**Calculated density, formation energy and volume per atom of crystals that contain selenium**

The density, formation energy and volume per atom in this table belong to 8 crystals that contain selenium and result from calculations with PBE in VASP 6.6.1. You do not need a calculation for the mean atomic mass, since the formula already gives it.

| crystal | structure | density (g/cm³) | formation energy (eV/atom) | volume per atom (Å³) | mean atomic mass (u) |
|---|---|---|---|---|---|
| Ag3SeS2 | P4/mmm | 7.0 | 0.2987 | 18.553 | 77.78 |
| Pt6TeSe5 | R32 | 11.8 | -0.0892 | 19.913 | 141.08 |
| NiAs2Se6 | P-31m | 5.7 | 0.1020 | 22.017 | 75.82 |
| Cu4Te2SeS | P3m1 | 5.8 | -0.0781 | 22.105 | 77.55 |
| Ge2SnSe3 | I4/mmm | 5.6 | -0.2667 | 24.554 | 83.48 |
| Sn3SeS2 | C2/c | 5.4 | -0.4201 | 25.762 | 83.20 |
| Sn4Te3Se | Pm-3m | 6.1 | -0.3004 | 31.667 | 117.08 |
| ScBiSb2Te3Se3 | Pm | 5.8 | -0.5191 | 32.016 | 111.72 |

Sort the table by volume per atom, and the formation energy mostly decreases along it. Compare NiAs2Se6 and Pt6TeSe5: the volume per atom is 22.017 Å³ for NiAs2Se6 and 19.913 Å³ for Pt6TeSe5, while the formation energy is 0.1020 eV/atom and -0.0892 eV/atom. So NiAs2Se6 has the larger volume per atom but a higher formation energy.